For 12 sheets that contain selenium, the table shows ionisation energy, mean nearest-neighbour distance and electron affinity. These are results of r2SCAN+D3(BJ)-ATM calculations run in the unnamed plane-wave code.

| crystal | form | ionisation energy (eV) | mean nearest-neighbour distance (Å) | electron affinity (eV) |
|---|---|---|---|---|
| GaSe | 3 layers | 5.57 | 2.445 | 3.716 |
| WSeS | single layer | 5.57 | 2.450 | 3.748 |
| MoTeSe | 3 layers | 5.05 | 2.590 | 3.911 |
| WMoSe4 | 3 layers | 5.19 | 2.526 | 3.929 |
| W2SeS3 | 2 layers | 5.69 | 2.424 | 4.129 |
| MoSeS | single layer | 5.81 | 2.440 | 4.131 |
| InSe | single layer | 6.23 | 2.645 | 4.202 |
| HfTeSe | single layer | 4.97 | 2.742 | 4.720 |
| ZrTeSe | single layer | 5.04 | 2.762 | 4.900 |
| Y2Te2Se | parallel, Te over Y | 6.14 | 2.975 | 4.907 |
| ZrHf2Se6 | 2 layers | 5.91 | 2.672 | 5.056 |
| SnSe2 | single layer | 6.33 | 2.711 | 5.211 |

The smallest mean nearest-neighbour distance is that of W2SeS3, 2.424 Å. The largest is that of Y2Te2Se, 2.975 Å. Crystals with a larger electron affinity mostly have a larger mean nearest-neighbour distance as well. Not every pair follows the tendency. W2SeS3 has a larger electron affinity than WSeS (4.129 eV and 3.748 eV), but its mean nearest-neighbour distance is smaller (2.424 Å and 2.450 Å).